For 12 point defects in crystals that contain arsenic, the maximum gap near the Fermi level and substitution energy were calculated with PBEsol, using GPAW, and are collected in the table below.

```
crystal     crystal structure                                                               defect  max. gap near the Fermi level (eV)  substitution energy (eV)
MoAsBr                      –                                    Cl-doped, sheet, cell of 36 atoms                                0.73                     -0.59
Na3AsSe3                P2_13                                            I-doped, cell of 28 atoms                                0.72                     -0.08
GeAsSe                      –                                    Al-doped, sheet, cell of 24 atoms                                1.70                      0.10
ZnSiAs2                 I-42d                                           Ge-doped, cell of 32 atoms                                0.89                      0.17
Li4Zn4As3P              P-43m                                           Cd-doped, cell of 24 atoms                                0.75                      0.24
AlB2Sb2As                P3m1                                           Sn-doped, cell of 24 atoms                                0.26                      0.40
AlGaSbAs                  R3m                                           Zn-doped, cell of 28 atoms                                0.43                      0.51
Al2AsP                   P3m1                                           In-doped, cell of 36 atoms                                1.54                      0.70
Al2InAs3                 P3m1                                           Zn-doped, cell of 24 atoms                                0.83                      1.00
Al5As2P3                I-4m2                                           Zn-doped, cell of 50 atoms                                1.20                      1.39
AlGa2As3                I-4m2  Sn-doped, −1.2% biaxial strain in the (001) plane, cell of 30 atoms                                0.67                      1.44
GaAlAs2                   R3m                                           Sn-doped, cell of 28 atoms                                0.75                      1.75
```

No crystal in the table has a maximum gap near the Fermi level above that of Al-doped GeAsSe, which is 1.70 eV, and none has one below that of Sn-doped AlB2Sb2As, which is 0.26 eV. No clear connection between the substitution energy and the maximum gap near the Fermi level can be read from this table. A mean maximum gap near the Fermi level of 1.16 eV is found for the 3 crystals that contain phosphorus, against 0.78 eV for the remaining ones.